The table below lists the mean nearest-neighbour distance and ionisation energy of 7 films with (11-20) faces. All values were calculated with r2SCAN in the unnamed plane-wave code.

| crystal | crystal structure | film | mean nearest-neighbour distance (Å) | ionisation energy (eV) |
|---|---|---|---|---|
| In3AsP2(11-20) | P3m1 | 6.3 Å | 2.552 | 5.32 |
| MgTe(11-20) | NiAs type | 10.5 Å | 2.860 | 5.61 |
| Si3Ge2SnC2(11-20) | P3m1 | 9.1 Å | 2.019 | 4.60 |
| BaAgBi(11-20) | P6_3/mmc | 7.4 Å | 3.025 | 3.66 |
| MnNiF6(11-20) | R-3 | 9.9 Å | 1.809 | 8.28 |
| MgZnO2(11-20) | P3m1 | 9.9 Å | 1.925 | 5.84 |
| Sc2BiP(11-20) | P6_3/mmc | 5.7 Å | 2.649 | 4.29 |

At 8.28 eV, the ionisation energy of MnNiF6(11-20) is the highest in this set, while BaAgBi(11-20) has the lowest ionisation energy, 3.66 eV. Across most of the table, the crystals with a higher ionisation energy are the ones with a smaller mean nearest-neighbour distance. This does not hold for MgTe(11-20) and Si3Ge2SnC2(11-20). Although MgTe(11-20) has the higher ionisation energy of the two (5.61 eV against 4.60 eV), its mean nearest-neighbour distance is larger, at 2.860 Å against 2.019 Å.